For 8 crystals that contain oxygen, we calculated the band gap, volume per atom and maximum zone-centre phonon frequency without LO shift using r2SCAN as implemented in the unnamed code, and the results are collected here.

```
crystal              band gap (eV)  volume per atom (Å³)  max. phonon at Γ, no LO shift (cm⁻¹)
Mg4Bi2O (I4/mmm)               0.2                  20.3                                363.97
PdO (P4_2/mmc)                 0.0                  12.5                                606.35
Zn6SnO8 (Fm-3m)                1.7                  10.6                                608.13
NbSbO4 (Cmmm)                  0.5                  13.4                                673.52
Hf3N2O3 (Cmcm)                 3.7                  13.9                                732.62
Ba2SrHf3O9 (P4/mmm)            4.2                  14.4                                787.97
TiSi2SnO8 (Cmmm)               2.3                   9.5                                868.53
NbBO4 (I4_1/amd)               3.1                   8.9                                986.05
```

As a general tendency, the band gap is larger in crystals whose maximum zone-centre phonon frequency without LO shift is higher. The trend does not hold for TiSi2SnO8 and Hf3N2O3. Although TiSi2SnO8 has the higher maximum zone-centre phonon frequency without LO shift (868.53 cm⁻¹ versus 732.62 cm⁻¹), its band gap of 2.3 eV is smaller than the 3.7 eV of Hf3N2O3. PdO and Zn6SnO8 are close in maximum zone-centre phonon frequency without LO shift (606.35 cm⁻¹, 608.13 cm⁻¹) yet far apart in band gap (0.0 eV, 1.7 eV).